## Computed defect formation energy and gap between filled and empty levels of oxygen vacancies in crystals that contain oxygen

PBE calculations in VASP supplied the defect formation energy and gap between filled and empty levels of the 17 oxygen vacancies in crystals that contain oxygen in the following table.

| crystal | crystal structure | defect | defect formation energy (eV) | gap between filled and empty levels (eV) |
|---|---|---|---|---|
| YNiO3 | Pnma | O vacancy (5-fold site), cell of 39 atoms | 2.35 | 0.00 |
| Hf2TiSiO8 | Cmm2 | O vacancy (site 2 of 4), cell of 23 atoms | 5.64 | 0.04 |
| Ta2Cd2O7 | Fd-3m | O vacancy (4-fold site), cell of 43 atoms | 3.52 | 0.93 |
| Zr2HfTiSi4O16 | C2 | O vacancy (site 3 of 8), cell of 23 atoms | 5.46 | 1.05 |
| Li2TaNbO6 | Amm2 | O vacancy (next to 2 Li and 1 Ta), cell of 29 atoms | 5.40 | 1.08 |
| TaNb2BiO10 | Amm2 | O vacancy (site 3 of 6), cell of 27 atoms | -0.86 | 1.56 |
| Li6BrClO2 | P4/mmm | O vacancy, cell of 29 atoms | 6.55 | 1.57 |
| Ba2BiSbCl2O4 | Amm2 | O vacancy, cell of 29 atoms | 3.77 | 1.73 |
| Ga2O3 | R-3c | O vacancy, cell of 39 atoms | 1.49 | 1.89 |
| Mg3ZnO4 | R-3m | O vacancy (next to 3 Mg and 3 Zn), cell of 31 atoms | 5.08 | 1.97 |
| K6Si2O7 | P2_1/c | O vacancy (site 4 of 4), cell of 29 atoms | 5.66 | 2.13 |
| Ba6SiGeO10 | I-42m | O vacancy (next to 1 Si), cell of 35 atoms | 5.67 | 2.14 |
| TiSiO4 | P2 | O vacancy (site 6 of 6), cell of 35 atoms | 5.39 | 2.33 |
| Cs2TiGe3O9 | P6_3/m | O vacancy (next to 2 Ge), cell of 29 atoms | 3.62 | 2.40 |
| ZrSiO4 | F-43m | O vacancy, cell of 23 atoms | 5.85 | 3.22 |
| Y2Si2O7 | C2/m | O vacancy (site 2 of 3), cell of 32 atoms | 5.62 | 4.17 |
| Si3GeO8 | C2 | O vacancy (site 4 of 4), cell of 23 atoms | 5.02 | 4.49 |

Between defect formation energy and gap between filled and empty levels the table reveals no consistent trend. All defects are taken as neutral, with energies given for exchange of atoms with the pure elements.